**Films that contain chromium: surface energy, mean nearest-neighbour distance, work function and net spin moment per atom**

Each row gives surface energy, mean nearest-neighbour distance, work function and net spin moment per atom for one of 7 films that contain chromium. The values come from PBEsol calculations in Quantum ESPRESSO 7.5.

| crystal | crystal structure | film | surface energy (J/m²) | mean nearest-neighbour distance (Å) | work function (eV) | net moment per atom (μB) |
|---|---|---|---|---|---|---|
| CrO2(001) | P4_2/mnm | 7.2 Å | 1.79 | 1.775 | 5.946 | 0.667 |
| CrN(11-20) | P6_3/mmc | 5.3 Å | 2.78 | 1.884 | 4.534 | 0.228 |
| CrTe(10-10) | NiAs type | 3.5 Å | 0.54 | 2.765 | 4.522 | 1.973 |
| CrF2(010) | P2_1/c | 9.3 Å | 0.89 | 1.955 | 4.289 | 1.333 |
| Nb2CrCN2(001) | Immm | 9.2 Å | 1.98 | 2.067 | 3.493 | 0.405 |
| KCrS2(11-20) | R-3m | 3.6 Å | 0.40 | 2.492 | 3.273 | 0.750 |
| Sr2CrO4(001) | I4/mmm | 18.8 Å | 0.65 | 2.083 | 2.533 | 0.281 |

- The largest mean nearest-neighbour distance is found for CrTe(10-10), with 2.765 Å. The smallest is found for CrO2(001), with 1.775 Å.
- Where the surface energy is higher, the mean nearest-neighbour distance is mostly smaller.
- An exception: CrN(11-20) has a higher surface energy than CrO2(001) (2.78 J/m² against 1.79 J/m²), yet its mean nearest-neighbour distance of 1.884 Å is larger than the 1.775 Å of CrO2(001).